## Crystals that contain sodium: calculated elastic constant C44 and band gap

Here we present elastic constant C44 and band gap for 9 crystals that contain sodium, all calculated with PBE in Quantum ESPRESSO 7.5.

```
crystal       structure  C44 (GPa)  band gap (eV)
NaPt2       cubic Laves       82.8           0.00
NaLiSc2Se4       P4/mmm       30.2           0.00
NaPb          CsCl type       19.1           0.00
NaLaPI           P4/mmm       13.3           0.31
Na2TaNbO6         Fm-3m       76.8           1.94
NaBr          rock salt        9.6           4.06
NaCl          rock salt       12.2           4.98
NaF           rock salt       26.4           6.02
NaScF4             R-3m       33.1           6.16
```

Down a single group of the periodic table, the band gap declines step by step: NaF 6.02 eV, NaCl 4.98 eV, NaBr 4.06 eV. No clear trend links the band gap to the elastic constant C44 within this table.

The calculations say nothing about whether each of these crystals can be made, and a few are so far only on paper.